## Table of density and volume per atom for crystals of space group P3m1

Using VASP with PBEsol, the density and volume per atom were calculated for 19 crystals of space group P3m1. The table shows the results. Only the formula is needed for the mean atomic mass, so it does not depend on the calculations.

\begin{tabular}{lrrr}
\hline
crystal & mean atomic mass (u) & density (g/cm³) & volume per atom (Å³) \\
\hline
BN & 12.4 & 3.5 & 5.9 \\
Si5Ge & 35.5 & 2.9 & 20.4 \\
AlGa7N8 & 39.2 & 5.8 & 11.2 \\
Ti3Al & 42.6 & 4.3 & 16.6 \\
MgSe & 51.6 & 3.3 & 26.2 \\
ZnCdO2 & 52.4 & 6.2 & 14.0 \\
GaInN2 & 53.1 & 6.6 & 13.4 \\
ScAl2As3 & 53.9 & 3.7 & 24.5 \\
BaGe2O3 & 55.1 & 5.3 & 17.3 \\
TiAg2S3 & 60.0 & 4.6 & 21.5 \\
KSi2Sb3 & 76.8 & 3.9 & 32.8 \\
ZnCd2Se3 & 87.9 & 5.6 & 26.3 \\
MgPb2S3 & 89.1 & 5.0 & 29.4 \\
MgSnSb2 & 96.6 & 4.7 & 34.4 \\
AgAu2Cl3 & 101.4 & 7.1 & 23.6 \\
ZnCd2Te3 & 112.2 & 5.8 & 32.1 \\
MgPb2Se3 & 112.6 & 5.6 & 33.2 \\
Hg3Se2S & 132.0 & 7.9 & 27.8 \\
PtTeSe & 133.9 & 10.2 & 21.8 \\
\hline
\end{tabular}

In most cases, a crystal with a higher mean atomic mass also has a larger volume per atom. Compare PtTeSe with KSi2Sb3. The mean atomic mass of PtTeSe is higher (133.9 u against 76.8 u), while its volume per atom is smaller (21.8 Å³ against 32.8 Å³).